### Computed mean nearest-neighbour distance and formation energy for a set of crystals of space group Cmcm

Using VASP with PBE, I calculated the mean nearest-neighbour distance and formation energy of 8 crystals of space group Cmcm, and these are the values. Only the mean atomic mass is not a calculated quantity here, since it follows from the formula.

| crystal | mean atomic mass (u) | mean nearest-neighbour distance (Å) | formation energy (eV/atom) |
|---|---|---|---|
| CaTi2O4 | 28.5 | 2.0614 | -2.968 |
| TaAgO3 | 67.4 | 1.9744 | -1.932 |
| Zr2NbN3 | 52.9 | 2.2418 | -1.502 |
| FeAsO4 | 32.5 | 1.7570 | -1.148 |
| BaFe2S3 | 57.5 | 2.3445 | -0.980 |
| YSi | 58.5 | 2.7283 | -0.860 |
| Pt3Si2 | 128.3 | 2.5034 | -0.641 |
| Li2AgP | 38.2 | 2.5119 | -0.465 |

In general, where the mean nearest-neighbour distance is larger, the formation energy tends to be higher too. Compared with FeAsO4, CaTi2O4 has a larger mean nearest-neighbour distance (2.0614 Å against 1.7570 Å) and still a formation energy that is lower (-2.968 eV/atom against -1.148 eV/atom). Averaged over the 3 crystals that contain oxygen, the formation energy is -2.016 eV/atom, against -0.890 eV/atom for the rest.